## Results for films with (0001) faces: surface energy, electron affinity, ionisation energy and minimum direct gap

We start with 7 films with (0001) faces. Their surface energy, electron affinity, ionisation energy and minimum direct gap were calculated with PBEsol in VASP, and the table shows the results.

```
crystal,crystal structure,film,surface energy (J/m²),electron affinity (eV),ionisation energy (eV),minimum direct gap (eV)
Ga2O3(0001),R-3c,13.4 Å,1.108,4.153,6.938,2.8
Y2O3(0001),P-3m1,11.8 Å,0.865,2.215,6.398,4.3
Na3Bi(0001),P6_3/mmc,4.8 Å,0.280,2.604,2.780,0.2
Sc2O3(0001),R-3c,7.1 Å,1.239,3.600,8.376,4.9
Ga2Se3(0001),R-3c,8.8 Å,-0.007,5.446,5.906,0.7
In2S3(0001),R-3c,11.7 Å,0.187,5.921,6.752,0.9
MgSnO3(0001),R-3,18.8 Å,0.984,3.306,6.151,3.0
```

As a rule, though not without exceptions, the crystals whose surface energy is higher also have a larger minimum direct gap. Ga2O3(0001) and Y2O3(0001) are an example that does not fit. Although the surface energy of Ga2O3(0001) is higher (1.108 J/m², versus 0.865 J/m² for Y2O3(0001)), its minimum direct gap is smaller (2.8 eV, versus 4.3 eV).